### Crystals that contain oxygen compared by formation energy, mean nearest-neighbour distance and density

For 9 crystals that contain oxygen, the formation energy, mean nearest-neighbour distance and density below were calculated with SevenNet-0 in SevenNet.

```
crystal            formation energy (eV/atom)  mean nearest-neighbour distance (Å)  density (g/cm³)
YAlGa2O6 (Cm)                           -2.52                               1.9097            4.876
Li4Te6CO (P-62m)                        -0.24                               2.4668            4.748
KZn4AsO3 (P-6m2)                        -0.99                               2.1371            4.447
InBiOF5 (C2/m)                          -2.01                               2.1656            5.830
HfTi3O8 (Pmmm)                          -3.16                               1.9818            5.548
BaSn2PbO6 (I-42m)                       -1.83                               2.2228            7.838
ZrHf3O8 (Cmmm)                          -3.46                               2.1980            9.486
Ba2HfTiO6 (Pmm2)                        -3.27                               2.1580            6.984
RbZnCO3F (P-6m2)                        -1.69                               1.7454            3.952
```

Where the formation energy is higher, the density tends to be lower. The tendency does not hold for BaSn2PbO6 against HfTi3O8. With a formation energy of -1.83 eV/atom against -3.16 eV/atom, BaSn2PbO6 still has a density of 7.838 g/cm³, which is higher than the 5.548 g/cm³ of HfTi3O8. Another exception follows from Li4Te6CO and RbZnCO3F. Although Li4Te6CO has a higher formation energy (-0.24 eV/atom, against -1.69 eV/atom for RbZnCO3F), its density is higher: 4.748 g/cm³ against 3.952 g/cm³. Of these, Li4Te6CO has the highest formation energy (-0.24 eV/atom) and ZrHf3O8 the lowest formation energy (-3.46 eV/atom). For the 3 crystals that contain hafnium, the mean formation energy is -3.30 eV/atom. For the rest it is -1.55 eV/atom.